This brief collects calculated values of mean nearest-neighbour distance and Poisson's ratio for 9 crystals that contain chlorine. All calculations were done with PBE in SIESTA.

| crystal | mean nearest-neighbour distance (Å) | Poisson's ratio |
|---|---|---|
| Li3Cu2Cl5 (C2/m) | 2.3562 | 0.314 |
| CdPtCl6 (R-3) | 2.4016 | 0.318 |
| Cs2PtCl6 (Fm-3m) | 2.6457 | 0.278 |
| Cs2WCl6 (Fm-3m) | 2.6652 | 0.295 |
| SrCdPCl (Pmm2) | 2.7116 | 0.327 |
| Tl3Br2Cl (P-6m2) | 3.3427 | 0.350 |
| Cs3KCl4 (Pm-3m) | 3.4571 | 0.280 |
| CsCl (CsCl type) | 3.6135 | 0.303 |
| Cs4ICl3 (Im-3m) | 3.6935 | 0.291 |

Among these crystals, Cs4ICl3 has the largest mean nearest-neighbour distance (3.6935 Å) and Li3Cu2Cl5 the smallest (2.3562 Å). In this table, the mean nearest-neighbour distance and the Poisson's ratio show no clear relation to each other.